## Young's modulus, elastic constant C44 and Poisson's ratio in a set of crystals that contain caesium

This table collects optB88-vdW results for the Young's modulus, elastic constant C44 and Poisson's ratio of 6 crystals that contain caesium. I performed the calculations with CP2K. The mean atomic mass in the table is not a result of the calculations but follows directly from each formula.

```
crystal  structure  Young's modulus (GPa)  C44 (GPa)  Poisson's ratio  mean atomic mass (u)
CsBiS2        R-3m                   56.7      27.72            0.266                 101.5
CsLaTe2       R-3m                   39.2      19.16            0.264                 131.8
Cs2SnI6      Fm-3m                   16.0       9.27            0.303                 127.3
CsRbICl       P4mm                   13.2       2.15            0.307                  95.2
Cs2HfI6      Fm-3m                   18.0       9.67            0.277                 134.0
Cs2PtI6      Fm-3m                   18.3       9.76            0.282                 135.8
```

At the upper end of the elastic constant C44 values lies CsBiS2 with 27.72 GPa. At the lower end lies CsRbICl with 2.15 GPa. In this set, the Young's modulus and the elastic constant C44 rank the crystals identically.